The values in the table are computed ones: the band gaps of 10 crystals that contain silicon, from PBE runs in CP2K 2026.2. The crystal structures were relaxed beforehand with PBEsol, a different method from the one used for these values. Unlike the other columns, the mean atomic mass needs no calculation. It follows from the formula.

```
crystal,mean atomic mass (u),band gap (eV)
ZrSi2GeO8 (P1),29.00,4.578
ZnSiH2O4 (Pm),19.93,3.374
ZrSiGe2O8 (Cmmm),32.71,2.172
OsSi (P2_13),109.16,0.526
Si5Sn (I-4m2),43.19,0.397
ZrRuSi2 (Pmc2_1),62.12,0.000
Si5SnPbC5 (P3m1),43.87,0.000
NbGaSi2 (P2_1),54.70,0.000
La4LuSc3Si4 (C2/m),81.48,0.000
Ni4Si3Ge (R3),48.96,0.000
```

Most crystals with a higher mean atomic mass show a smaller band gap, but this holds as a tendency rather than a rule. Compare OsSi with Si5SnPbC5. Although OsSi has a higher mean atomic mass (109.16 u versus 43.87 u), its band gap is larger (0.526 eV versus 0.000 eV). The mean band gap is 3.375 eV among the 3 crystals that contain oxygen and 0.132 eV among the rest.